## Defect formation energy and maximum shift of a host atom of point defects in crystals that contain nitrogen

The workflow computed defect formation energy and maximum shift of a host atom for 17 point defects in crystals that contain nitrogen. It used PET-OMAD-S as the method and UPET as the program. The results are collected in the following table.

```
crystal     crystal structure                                                                defect  defect formation energy (eV)  max. shift of a host atom (Å)
SiGe4SnN8                  Pm                                     Cu interstitial, cell of 29 atoms                         1.230                          0.394
AlInSbN                  P3m1                                   Sb-on-Al antisite, cell of 36 atoms                         1.823                          0.291
ZrTi2N3                I4/mmm                                          Ti vacancy, cell of 29 atoms                         3.252                          0.153
Lu3In2N5                 C2/m                             N vacancy (site 3 of 3), cell of 29 atoms                         1.254                          0.147
ScAl2InN4                P2/m                     In-on-Al antisite (site 1 of 2), cell of 32 atoms                         3.799                          0.128
WMoN2                   P-6m2  Mo vacancy, +1% biaxial strain in the (0001) plane, cell of 35 atoms                        −1.630                          0.125
Zr2Hf2CN3                R-3m                                          Hf vacancy, cell of 31 atoms                         3.093                          0.108
YSc2N3                  P-3m1                                      H interstitial, cell of 25 atoms                         0.547                          0.100
TaNbN2                   Pmm2                            Nb vacancy (site 1 of 2), cell of 23 atoms                         2.954                          0.097
Zr4HfC2N3                 R3m                                      H interstitial, cell of 31 atoms                         1.020                          0.093
HfTiN2                 P4/mmm                                          Ti vacancy, cell of 31 atoms                         2.730                          0.086
Y2Sc2InN5                C2/m                                    Y-on-Sc antisite, cell of 30 atoms                         0.462                          0.083
HfTi3N4                  R-3m                            Ti vacancy (site 2 of 2), cell of 31 atoms                         3.754                          0.081
Sc3Ga2InN6                 Cm                     In-on-Sc antisite (site 2 of 3), cell of 24 atoms                         4.749                          0.070
ZrN                 rock salt                                           N vacancy, cell of 53 atoms                         3.155                          0.060
Ta3Nb5N8                   Pm                             N vacancy (site 2 of 4), cell of 31 atoms                         2.323                          0.037
TaMoN2                  P-6m2                                   Mo-on-Ta antisite, cell of 36 atoms                         1.424                          0.014
```

In this table, the defect formation energy and the maximum shift of a host atom show no clear relation. Averaged over the 3 crystals that contain tantalum, the maximum shift of a host atom is 0.049 Å. Averaged over the others, it is 0.137 Å. All defects are treated as neutral. The defect energies assume that atoms are exchanged with the pure elements.